Below are 10 films with (100) faces with their surface energy and ionisation energy. We computed them with PBEsol, using GPAW.

| crystal | crystal structure | film | surface energy (J/m²) | ionisation energy (eV) |
|---|---|---|---|---|
| SrCu2O3(100) | Cmmm | 3.9 Å | 0.98 | 4.51 |
| ScAlO3(100) | C2/m | 12.3 Å | 0.62 | 6.50 |
| AgIO4(100) | I-42m | 5.2 Å | 0.09 | 6.89 |
| MgScSe2I(100) | I-4m2 | 4.3 Å | 0.20 | 5.19 |
| AlInTl2Se4(100) | I-42m | 4.0 Å | 0.23 | 5.59 |
| Cu2GeSe2S(100) | Cmc2_1 | 17.3 Å | 0.23 | 4.77 |
| PdRuGe2(100) | P2_1 | 4.8 Å | 1.14 | 4.76 |
| CsHF2(100) | I4/mcm | 9.2 Å | 0.16 | 7.46 |
| GeSn2C(100) | Pmn2_1 | 3.9 Å | 0.75 | 4.66 |
| RbLiS(100) | P4/nmm | 10.9 Å | 0.42 | 3.92 |

A higher ionisation energy tends to go with a lower surface energy. PdRuGe2(100) and RbLiS(100) break the trend. With 4.76 eV, the ionisation energy of PdRuGe2(100) is higher than the 3.92 eV of RbLiS(100). The surface energy of PdRuGe2(100) is higher, though: 1.14 J/m² against 0.42 J/m². Cu2GeSe2S(100) and PdRuGe2(100) match closely in ionisation energy, at 4.77 eV and 4.76 eV. In surface energy they differ clearly, at 0.23 J/m² and 1.14 J/m². Crystals that contain germanium (3 of them) average 4.73 eV in ionisation energy, the rest 5.72 eV. Of all crystals here, CsHF2(100) has the highest ionisation energy (7.46 eV) and RbLiS(100) the lowest ionisation energy (3.92 eV).